**Density and Young's modulus of crystals that contain boron**

This covers 18 crystals that contain boron. For each one the table gives density and Young's modulus, calculated with PET-OMat-S in UPET 0.3.1.

```
crystal,structure,density (g/cm³),Young's modulus (GPa)
Ta2B,CdI2 type,14.16,240.13
WB2,P6/mmm,12.76,297.88
La2Pt3Ru3B4,P6/mmm,11.79,216.44
AlAuIr3B7,Pm,11.34,100.42
Li3Ti2Ir3B,R3m,10.05,149.81
NbWB4,P-6m2,9.24,484.35
YRh3B,Pm-3m,9.17,239.24
ZrWB4,P-6m2,8.72,459.68
TiTaVB3,Imm2,7.72,276.52
Fe7CoB4,Cmm2,7.59,319.22
CrCoB2,Amm2,6.74,398.73
MnRhB2P2,Pm,6.00,226.31
GaInBAs3,Imm2,5.31,97.72
Ti6BC3,Amm2,5.08,327.79
Sc3Al3Ga3In2BN12,P3,4.73,195.43
FeNiB8,C2/m,4.42,314.72
GaInBP3,Imm2,4.20,124.21
Na3BSeS2,C2/c,2.34,26.19
```

I see no clear link between density and Young's modulus in this table.